### Formation energy and estimated Vickers hardness of crystals that contain germanium

Using UPET with PET-MAD-S 1.6, we calculated the formation energy and estimated Vickers hardness for 9 crystals that contain germanium. The table shows what came out. The mean atomic mass in the table is not a result of the calculations. It follows directly from the formula.

```
crystal     structure  formation energy (eV/atom)  mean atomic mass (u)  estimated Vickers hardness (GPa)
SiGeC6          P-4m2                        0.62                 21.60                              38.0
Si3Ge3N8           C2                       −0.67                 29.59                              20.1
Si3Ge2C        Cmc2_1                        0.10                 40.25                              11.5
Si6Ge5C          P31m                        0.09                 45.31                               9.4
SiGe      zinc blende                        0.01                 50.36                               7.2
Si4GeSn          C222                        0.09                 50.61                               6.6
Ge2Sn5C3         P3m1                        0.69                 77.48                               6.3
GeSn2C          P-4m2                        0.59                 80.52                               5.6
SiGeSn2          Pmm2                        0.12                 84.53                               4.3
```

The estimated Vickers hardness spans from 4.3 GPa for SiGeSn2 to 38.0 GPa for SiGeC6. There is not a single exception: the sequence in mean atomic mass is the sequence in estimated Vickers hardness reversed. Averaged over the 4 crystals that contain tin, the estimated Vickers hardness is 5.7 GPa. For the rest it is 17.2 GPa.